**Crystals of space group R3m: formation energy and mean nearest-neighbour distance**

Using MACE 0.3.16 with MACE-MPA-0+D3(BJ), we calculated the formation energy and mean nearest-neighbour distance of 6 crystals of space group R3m. The results are tabulated here.

| crystal | formation energy (eV/atom) | mean nearest-neighbour distance (Å) |
|---|---|---|
| ZnSiN2 | −0.636 | 1.7807 |
| MgGa2O4 | −2.357 | 1.9416 |
| ScAlCdO4 | −2.523 | 2.0385 |
| AlInAs2 | −0.274 | 2.4938 |
| ZnHgTeSe | −0.275 | 2.6140 |
| HgPbTeSe | −0.073 | 2.8107 |

Where the mean nearest-neighbour distance is larger, the formation energy is usually higher too. Compared with ZnSiN2, ScAlCdO4 has a larger mean nearest-neighbour distance (2.0385 Å versus 1.7807 Å) and yet a lower formation energy (−2.523 eV/atom versus −0.636 eV/atom). The largest mean nearest-neighbour distance in the table belongs to HgPbTeSe (2.8107 Å), the smallest to ZnSiN2 (1.7807 Å).